Calculated bulk modulus, Young's modulus, formation energy and Poisson's ratio for crystals that contain nitrogen

The bulk modulus, Young's modulus, formation energy and Poisson's ratio shown here for 6 crystals that contain nitrogen were obtained by calculation, with LDA as the method and VASP as the program.

| crystal | bulk modulus (GPa) | Young's modulus (GPa) | formation energy (eV/atom) | Poisson's ratio |
|---|---|---|---|---|
| ScN (P6_3/mmc) | 183 | 194 | −2.165 | 0.323 |
| Sc8AlInN10 (P2/m) | 227 | 384 | −1.978 | 0.218 |
| ScAl3N4 (Pm-3m) | 255 | 485 | −1.649 | 0.183 |
| Hf4C3N (Pm-3m) | 279 | 511 | −1.384 | 0.195 |
| HfNbN2 (P4/mmm) | 328 | 420 | −1.822 | 0.286 |
| TaNbN2 (Pmm2) | 367 | 610 | −1.579 | 0.223 |

As a rule, though not a strict one, the crystals with a higher Young's modulus are also those with a higher formation energy. TaNbN2 does not fit this tendency: its Young's modulus is higher than that of Hf4C3N (610 GPa against 511 GPa), yet its formation energy is lower (−1.579 eV/atom against −1.384 eV/atom).